The following table gives the work function and density of states near the Fermi level for 8 films with (110) faces. Every entry is the result of a WC calculation performed with PySCF 2.15.1. The atomic positions and cell shapes are those obtained by an earlier relaxation with PBE.

\begin{tabular}{lrrrr}
\hline
crystal & crystal structure & film & work function (eV) & DOS within 0.2 eV of the Fermi level (states/eV per atom) \\
\hline
Nb(110) & bcc & 14.0 Å & 4.92 & 1.42 \\
TaNb3(110) & Fm-3m & 7.0 Å & 4.99 & 1.39 \\
KPb2(110) & – & 11 Å, Pb at the surface & 4.37 & 1.37 \\
K(110) & bcc & 14.9 Å & 2.37 & 0.90 \\
NbAu(110) & – & 9 Å, Au at the surface & 4.72 & 0.88 \\
AlPt(110) & CsCl type & 10.9 Å & 4.95 & 0.40 \\
Li2CuGe(110) & F-43m & 8.5 Å & 4.03 & 0.38 \\
CuAu(110) & P4/mmm & 4.0 Å & 5.15 & 0.34 \\
\hline
\end{tabular}

I have looked for a pattern linking work function and density of states near the Fermi level in these data and found none that is clear. No crystal in the table exceeds CuAu(110) in work function (5.15 eV), and none falls below K(110) (2.37 eV).